**Lead-doped crystals: substitution energy, density of states near the Fermi level and change in volume per atom**

None of the values below were measured. The substitution energy, density of states near the Fermi level and change in volume per atom of these 20 lead-doped crystals were calculated with PBEsol in the unnamed plane-wave code.

```json
[
  {"crystal": "La4InTe3", "crystal structure": "I4/mmm", "defect": "Pb-doped, cell of 32 atoms", "substitution energy (eV)": -0.577, "DOS within 0.4 eV of the Fermi level (states/eV per atom)": 0.52, "change in volume (%)": 0.20},
  {"crystal": "InTe", "crystal structure": "rock salt", "defect": "Pb-doped, cell of 32 atoms", "substitution energy (eV)": 0.041, "DOS within 0.4 eV of the Fermi level (states/eV per atom)": 0.43, "change in volume (%)": 0.95},
  {"crystal": "Na3Sn", "crystal structure": "I4/mmm", "defect": "Pb-doped, cell of 32 atoms", "substitution energy (eV)": 0.056, "DOS within 0.4 eV of the Fermi level (states/eV per atom)": 0.37, "change in volume (%)": 0.49},
  {"crystal": "Sc6In2O", "crystal structure": "Fm-3m", "defect": "Pb-doped, cell of 36 atoms", "substitution energy (eV)": 0.146, "DOS within 0.4 eV of the Fermi level (states/eV per atom)": 1.03, "change in volume (%)": 0.24},
  {"crystal": "Th2Sn3Bi3", "crystal structure": "R-3m", "defect": "Pb-doped, cell of 32 atoms", "substitution energy (eV)": 0.261, "DOS within 0.4 eV of the Fermi level (states/eV per atom)": 0.59, "change in volume (%)": 0.39},
  {"crystal": "CuSn2Sb3", "crystal structure": "Cc", "defect": "Pb-doped, cell of 36 atoms", "substitution energy (eV)": 0.376, "DOS within 0.4 eV of the Fermi level (states/eV per atom)": 0.20, "change in volume (%)": 0.49},
  {"crystal": "InNi", "crystal structure": "P6/mmm", "defect": "Pb-doped, cell of 36 atoms", "substitution energy (eV)": 0.415, "DOS within 0.4 eV of the Fermi level (states/eV per atom)": 0.51, "change in volume (%)": 0.41},
  {"crystal": "Cu2Sb", "crystal structure": "P4/nmm", "defect": "Pb-doped, cell of 24 atoms", "substitution energy (eV)": 0.467, "DOS within 0.4 eV of the Fermi level (states/eV per atom)": 0.30, "change in volume (%)": 0.70},
  {"crystal": "Y5Si3", "crystal structure": "P6_3/mcm", "defect": "Pb-doped, cell of 32 atoms", "substitution energy (eV)": 0.531, "DOS within 0.4 eV of the Fermi level (states/eV per atom)": 0.68, "change in volume (%)": 1.54},
  {"crystal": "InPd3", "crystal structure": "I4/mmm", "defect": "Pb-doped, cell of 32 atoms", "substitution energy (eV)": 0.725, "DOS within 0.4 eV of the Fermi level (states/eV per atom)": 0.54, "change in volume (%)": 0.58},
  {"crystal": "TiAl", "crystal structure": "P4/mmm", "defect": "Pb-doped, cell of 32 atoms", "substitution energy (eV)": 0.930, "DOS within 0.4 eV of the Fermi level (states/eV per atom)": 0.86, "change in volume (%)": 1.54},
  {"crystal": "MgSi", "crystal structure": "P-1", "defect": "Pb-doped, cell of 36 atoms", "substitution energy (eV)": 0.989, "DOS within 0.4 eV of the Fermi level (states/eV per atom)": 0.30, "change in volume (%)": 2.02},
  {"crystal": "InPt7", "crystal structure": "Fm-3m", "defect": "Pb-doped, cell of 32 atoms", "substitution energy (eV)": 1.290, "DOS within 0.4 eV of the Fermi level (states/eV per atom)": 1.02, "change in volume (%)": 0.75},
  {"crystal": "NiPdSiGe", "crystal structure": "Pm", "defect": "Pb-doped, cell of 32 atoms", "substitution energy (eV)": 1.327, "DOS within 0.4 eV of the Fermi level (states/eV per atom)": 0.30, "change in volume (%)": 2.45},
  {"crystal": "ThNi2Ge2", "crystal structure": "I4/mmm", "defect": "Pb-doped, +0.75% biaxial strain in the (001) plane, cell of 25 atoms", "substitution energy (eV)": 1.442, "DOS within 0.4 eV of the Fermi level (states/eV per atom)": 0.60, "change in volume (%)": 1.70},
  {"crystal": "Zr5Ga3O", "crystal structure": "P6_3/mcm", "defect": "Pb-doped, cell of 36 atoms", "substitution energy (eV)": 2.200, "DOS within 0.4 eV of the Fermi level (states/eV per atom)": 0.62, "change in volume (%)": 1.06},
  {"crystal": "Pt2WMo", "crystal structure": "Pmm2", "defect": "Pb-doped, cell of 32 atoms", "substitution energy (eV)": 2.393, "DOS within 0.4 eV of the Fermi level (states/eV per atom)": 0.64, "change in volume (%)": 1.55},
  {"crystal": "TaAl3", "crystal structure": "I4/mmm", "defect": "Pb-doped, cell of 36 atoms", "substitution energy (eV)": 2.553, "DOS within 0.4 eV of the Fermi level (states/eV per atom)": 0.23, "change in volume (%)": 1.95},
  {"crystal": "Zn3Al2Pt3", "crystal structure": "Pm", "defect": "Pb-doped, cell of 32 atoms", "substitution energy (eV)": 2.853, "DOS within 0.4 eV of the Fermi level (states/eV per atom)": 0.30, "change in volume (%)": 3.43},
  {"crystal": "W2MoSi5Ge", "crystal structure": "Cm", "defect": "Pb-doped, cell of 36 atoms", "substitution energy (eV)": 3.055, "DOS within 0.4 eV of the Fermi level (states/eV per atom)": 0.16, "change in volume (%)": 2.04}
]
```

As a rule, change in volume per atom and substitution energy rise together in this table. Pb-doped InTe and Pb-doped InNi go against this tendency. Pb-doped InTe has the larger change in volume per atom (0.95 % against 0.41 %), yet its substitution energy is lower than that of Pb-doped InNi: 0.041 eV compared with 0.415 eV. Pb-doped TiAl and Pb-doped Pt2WMo have nearly the same change in volume per atom, 1.54 % and 1.55 %, but clearly different substitution energies: 0.930 eV and 2.393 eV. All defects here are neutral, and their energies refer to atoms exchanged with the pure elements.